Listed below are 8 crystals of space group Pnma that contain oxygen together with their formation energy, density and mean nearest-neighbour distance, as calculated with SevenNet-l3i5 using SevenNet. The column with the mean atomic mass is derived from the formula and not from any calculation.

| crystal | mean atomic mass (u) | formation energy (eV/atom) | density (g/cm³) | mean nearest-neighbour distance (Å) |
|---|---|---|---|---|
| LaScO3 | 46 | -3.54 | 5.7 | 2.1720 |
| HfSnO3 | 69 | -2.51 | 8.0 | 2.1431 |
| Ti2O3 | 29 | -2.85 | 5.2 | 2.0717 |
| HfSO5 | 42 | -2.28 | 4.3 | 1.6038 |
| BaCO3 | 39 | -2.25 | 3.7 | 1.5743 |
| SrCO3 | 30 | -2.28 | 3.3 | 1.5417 |
| CaCO3 | 20 | -2.28 | 2.6 | 1.5142 |
| MgCO3 | 17 | -2.02 | 2.8 | 1.4584 |

Of all entries, LaScO3 shows the largest mean nearest-neighbour distance and MgCO3 the smallest, with values of 2.1720 Å and 1.4584 Å. A crystal with a higher density usually also has a larger mean nearest-neighbour distance, with some exceptions. One counterexample is HfSnO3, whose density of 8.0 g/cm³ is higher than that of LaScO3 (5.7 g/cm³). Its mean nearest-neighbour distance of 2.1431 Å is nevertheless smaller than the 2.1720 Å found for LaScO3. The mean nearest-neighbour distance rises steadily along the series MgCO3 1.4584 Å, CaCO3 1.5142 Å, SrCO3 1.5417 Å, BaCO3 1.5743 Å, in which one element descends its group of the periodic table.